Calculated values, HSE06@PBE in GPAW 26.7.0: minimum direct gaps for 14 crystals of space group R3 that contain nitrogen, one row per crystal. I used structures relaxed beforehand with r2SCAN. Unlike the other columns, the mean atomic mass is not computed but read off the formula.

| crystal | mean atomic mass (u) | minimum direct gap (eV) |
|---|---|---|
| Al5BN6 | 19.1 | 5.9 |
| Hf3Si3N8 | 52.3 | 4.1 |
| Zr3Si3N8 | 33.6 | 3.8 |
| AlGa5N6 | 38.3 | 3.6 |
| Zr3Ge3N8 | 43.1 | 3.5 |
| Al2Ga3InN6 | 38.5 | 3.2 |
| Mg2Ge2N3Cl3 | 34.2 | 3.0 |
| Si3Sn3N8 | 39.5 | 2.8 |
| Zn2Ge2N3Cl3 | 42.4 | 2.5 |
| Zr3Sn3N8 | 53.0 | 2.2 |
| Cd2Ge2N3Cl3 | 51.8 | 2.2 |
| Ga2InN3 | 49.4 | 1.9 |
| Hg2Ge2N3Cl3 | 69.5 | 1.4 |
| In5BN6 | 55.7 | 1.1 |

As a rough rule, a larger minimum direct gap comes with a lower mean atomic mass in these crystals. I note Hf3Si3N8 as an exception. Against Mg2Ge2N3Cl3, it has the larger minimum direct gap (4.1 eV against 3.0 eV), while its mean atomic mass is higher (52.3 u against 34.2 u). I split the table: the 3 crystals that contain aluminium average 4.2 eV in minimum direct gap, the remaining ones 2.6 eV. Of all rows, Al5BN6 shows the largest minimum direct gap, at 5.9 eV. The smallest minimum direct gap belongs to In5BN6, at 1.1 eV.